Calculated effective hole mass, effective electron mass and band gap across crystals of space group R3m that contain selenium

Using LDA in FLEUR MaX-R8.1, we calculated the effective hole mass, effective electron mass and band gap of 6 crystals of space group R3m that contain selenium, and the results are listed below. Structure relaxation was done separately, with PBE+D3(BJ), ahead of the calculations reported here. For mean atomic mass, the formula is all that is needed, so this column is not a calculated property. Band gaps from LDA usually come out smaller than measured ones.

| crystal | hole mass (mₑ) | electron mass (mₑ) | band gap (eV) | mean atomic mass (u) |
|---|---|---|---|---|
| Mo2TeSeS2 | 0.88 | 0.528 | 0.36 | 77.10 |
| MoSe2 | 0.88 | 0.543 | 0.69 | 84.63 |
| BiSbSe2S | 0.64 | 0.342 | 0.34 | 104.15 |
| Al2SeS | 0.48 | 0.443 | 1.16 | 41.25 |
| InSbSe3 | 0.35 | 0.219 | 0.31 | 94.70 |
| Sc2Te2Se | 0.24 | 0.464 | 0.34 | 84.82 |

For band gap, the extremes are Al2SeS (1.16 eV), with the largest value, and InSbSe3 (0.31 eV), with the smallest value. There is a general tendency for the band gap to be smaller in crystals whose mean atomic mass is higher. Counterexample: MoSe2, mean atomic mass 84.63 u, band gap 0.69 eV, against Mo2TeSeS2, mean atomic mass 77.10 u, band gap 0.36 eV. The mean atomic mass is higher for MoSe2, the band gap larger. The mean atomic mass of MoSe2 is 84.63 u, almost the same as the 84.82 u of Sc2Te2Se. Their band gap values are clearly apart, though, at 0.69 eV and 0.34 eV.